This memo collects calculated Poisson's ratio and formation energy for 13 crystals of the CsCl type. The calculations were run with PBE in Quantum ESPRESSO.

```json
[
  {"crystal": "AgPb", "Poisson's ratio": 0.437, "formation energy (eV/atom)": 0.09},
  {"crystal": "ZnAu", "Poisson's ratio": 0.419, "formation energy (eV/atom)": -0.21},
  {"crystal": "ZnCu", "Poisson's ratio": 0.373, "formation energy (eV/atom)": -0.08},
  {"crystal": "LiAg", "Poisson's ratio": 0.362, "formation energy (eV/atom)": -0.22},
  {"crystal": "LaHg", "Poisson's ratio": 0.358, "formation energy (eV/atom)": -0.50},
  {"crystal": "VRu", "Poisson's ratio": 0.354, "formation energy (eV/atom)": -0.23},
  {"crystal": "TiZn", "Poisson's ratio": 0.319, "formation energy (eV/atom)": -0.19},
  {"crystal": "RuSi", "Poisson's ratio": 0.315, "formation energy (eV/atom)": -0.63},
  {"crystal": "GaRu", "Poisson's ratio": 0.303, "formation energy (eV/atom)": -0.26},
  {"crystal": "LiHg", "Poisson's ratio": 0.274, "formation energy (eV/atom)": -0.38},
  {"crystal": "SrHg", "Poisson's ratio": 0.267, "formation energy (eV/atom)": -0.55},
  {"crystal": "BaHg", "Poisson's ratio": 0.266, "formation energy (eV/atom)": -0.54},
  {"crystal": "CaHg", "Poisson's ratio": 0.264, "formation energy (eV/atom)": -0.57}
]
```

The Poisson's ratio and the formation energy mostly move in the same direction. A crystal with a higher Poisson's ratio usually also has a higher formation energy. One exception: RuSi has a higher Poisson's ratio than BaHg (0.315 against 0.266), while the formation energy of RuSi is lower (-0.63 eV/atom against -0.54 eV/atom). In the comparison of LiAg with TiZn, the tendency is broken as well. The Poisson's ratio is 0.362 for LiAg and 0.319 for TiZn, so LiAg has the higher Poisson's ratio. The formation energy of LiAg is still lower, with -0.22 eV/atom against -0.19 eV/atom. For CaHg -0.57 eV/atom, SrHg -0.55 eV/atom, BaHg -0.54 eV/atom, where a single element moves down its group, the formation energy goes up at each step.